### The ionisation energy, electron affinity and minimum direct gap of films that contain oxygen

Using SIESTA with LDA, the ionisation energy, electron affinity and minimum direct gap were calculated for 13 films that contain oxygen, and the table below gives the values. Prior to the calculations reported here, each structure was relaxed with r2SCAN.

| crystal | crystal structure | film | ionisation energy (eV) | electron affinity (eV) | minimum direct gap (eV) |
|---|---|---|---|---|---|
| Sr2HfSnO6(100) | I4/m | 5.7 Å | 5.38 | 2.4 | 3.1 |
| YAuO2(10-10) | P6_3/mmc | 15.3 Å | 5.67 | 3.0 | 2.7 |
| Zn2SiO4(010) | Pbam | 9.4 Å | 5.78 | 3.5 | 2.3 |
| Nb2O5(010) | Pmmn | 12.9 Å | 6.02 | 4.8 | 2.2 |
| In2O3(001) | C2/m | 13.2 Å | 6.75 | 6.1 | 0.7 |
| TiO2(001) | rutile | 5.9 Å | 6.86 | 4.2 | 2.6 |
| Au2O3(010) | Fdd2 | 6.4 Å | 6.90 | 6.8 | 0.2 |
| ZrO2(101) | P4_2/nmc | 11.8 Å | 6.92 | 3.4 | 3.6 |
| SrBi2O6(11-20) | P-31m | 8.4 Å | 6.94 | 6.3 | 0.6 |
| YNbO4(001) | P2/c | 7.9 Å | 7.33 | 3.8 | 3.6 |
| GeO2(101) | rutile | 9.7 Å | 7.49 | 6.1 | 1.4 |
| KTcO4(001) | I4_1/a | 6.3 Å | 7.63 | 4.2 | 3.5 |
| TaAlO4(100) | C2/m | 11.6 Å | 7.84 | 4.0 | 3.8 |

In most cases, a crystal with a larger minimum direct gap has a smaller electron affinity. Against this trend, TaAlO4(100) has a larger minimum direct gap than Sr2HfSnO6(100) (3.8 eV and 3.1 eV), but an electron affinity that is larger, 4.0 eV as opposed to 2.4 eV.